A table of band gap and surface energy for films that contain gallium

Below are calculated values of the band gap and surface energy for 18 films that contain gallium, obtained with PBEsol in the unnamed plane-wave code.

| crystal | crystal structure | film | band gap (eV) | surface energy (J/m²) |
|---|---|---|---|---|
| AlGa4InAs2P4(010) | Cm | 17.8 Å | 0.733 | 0.8 |
| GaAlP2(010) | Pmc2_1 | 13.3 Å | 1.528 | 0.9 |
| Zr2Ga(101) | I4/mcm | 8.4 Å | 0.000 | 1.9 |
| Y2ScGaN4(11-20) | R3m | 6.6 Å | 1.333 | 1.9 |
| GaIn3As4(010) | Cm | 8.5 Å | 0.923 | 0.5 |
| GaNiPdAs(100) | Pmn2_1 | 3.5 Å | 0.000 | 1.2 |
| Al4GaSb5(11-20) | R3m | 4.3 Å | 1.300 | 0.5 |
| GaMo4Se8(001) | F-43m | 15.2 Å | 0.000 | 0.4 |
| GaP(110) | zinc blende | 17.3 Å | 0.956 | 0.9 |
| GaInTe2(11-20) | R-3m | 6.3 Å | 0.000 | 0.4 |
| GaInTe5(100) | I-4 | 7.9 Å | 1.178 | 0.2 |
| Ga3In3Sb2As4(010) | Cm | 19.2 Å | 0.273 | 0.6 |
| GaCuO2(11-20) | R-3m | 8.9 Å | 0.707 | 1.1 |
| GaAs(11-20) | wurtzite | 10.0 Å | 1.190 | 0.6 |
| GaInP2(11-20) | P3m1 | 10.0 Å | 1.347 | 0.6 |
| Lu2AlGaB8(010) | Amm2 | 9.2 Å | 0.000 | 3.0 |
| Ga3As2P(11-20) | P3m1 | 5.9 Å | 0.201 | 0.8 |
| Ga2AsN(11-20) | P3m1 | 9.0 Å | 0.243 | 0.1 |

Lu2AlGaB8(010) stands out with the highest surface energy, 3.0 J/m², whereas the lowest value, 0.1 J/m², is found for Ga2AsN(11-20). Sorting the crystals by surface energy gives no clear ordering of the band gap.